## Calculated formation energy, mean nearest-neighbour distance, density and band gap of crystals that contain aluminium

For 10 crystals that contain aluminium we computed the formation energy, mean nearest-neighbour distance, density and band gap at the PBEsol level in the unnamed plane-wave code. The results are given in the following table.

| crystal | structure | formation energy (eV/atom) | mean nearest-neighbour distance (Å) | density (g/cm³) | band gap (eV) |
|---|---|---|---|---|---|
| Th2Al | I4/mcm | -0.21 | 3.06 | 10.1 | 0.00 |
| Nb3Al | Immm | -0.10 | 2.76 | 7.4 | 0.00 |
| AlRu2Mo | Heusler | -0.29 | 2.62 | 9.7 | 0.00 |
| AlGaSbAs | Cm | -0.23 | 2.51 | 4.7 | 0.26 |
| Al2Ag2TeSe3 | C2 | -0.49 | 2.48 | 5.2 | 1.01 |
| NaLiAl2Se4 | C222_1 | -0.99 | 2.45 | 3.3 | 2.52 |
| LiAlNi4Se8 | F-43m | -0.42 | 2.39 | 5.8 | 0.00 |
| Li2AlInSeS3 | P1 | -1.08 | 2.34 | 3.2 | 2.63 |
| Sc2AlInN4 | R-3m | -1.23 | 2.19 | 5.5 | 1.32 |
| ScAlBi2O6 | R3 | -2.14 | 2.03 | 7.5 | 1.79 |

The 3 crystals that contain lithium have a mean band gap of 1.72 eV, compared with 0.63 eV for the others. Broadly speaking, the crystals whose band gap is larger are the ones whose formation energy is lower. One exception is AlGaSbAs compared with LiAlNi4Se8: AlGaSbAs has the larger band gap of the two (0.26 eV against 0.00 eV), yet its formation energy is higher (-0.23 eV/atom against -0.42 eV/atom). Measured band gaps are usually larger than those calculated with PBEsol.